## Films with (110) faces that contain rhodium compared by mean nearest-neighbour distance, surface energy and work function

For 7 films with (110) faces that contain rhodium, mean nearest-neighbour distance, surface energy and work function were calculated with PBEsol, using the unnamed plane-wave code. The results are collected below.

\begin{tabular}{lrrrrr}
\hline
crystal & crystal structure & film & mean nearest-neighbour distance (Å) & surface energy (J/m²) & work function (eV) \\
\hline
MnRhSb(110) & half-Heusler & 6.4 Å & 2.5561 & 1.460 & 4.52 \\
TiMnRhGe(110) & F-43m & 12.6 Å & 2.5179 & 2.188 & 4.46 \\
TaAl5Rh4(110) & P4/mmm & 6.2 Å & 2.5425 & 2.194 & 4.68 \\
Pt5Rh(110) & P4/mmm & 3.9 Å & 2.6582 & 2.327 & 5.79 \\
Al2RhRu(110) & P4/mmm & 6.3 Å & 2.5471 & 2.460 & 4.81 \\
Al2RhOs(110) & Heusler & 16.9 Å & 2.5622 & 2.602 & 4.97 \\
VRh8(110) & I4/mmm & 11.3 Å & 2.5915 & 2.684 & 4.99 \\
\hline
\end{tabular}

For most crystals, the larger the work function, the larger the mean nearest-neighbour distance. TaAl5Rh4(110) and MnRhSb(110) go against this. TaAl5Rh4(110) has the larger work function (4.68 eV against 4.52 eV), yet its mean nearest-neighbour distance, 2.5425 Å, is smaller than that of MnRhSb(110), 2.5561 Å. The mean nearest-neighbour distance ranges from 2.5179 Å for TiMnRhGe(110) to 2.6582 Å for Pt5Rh(110).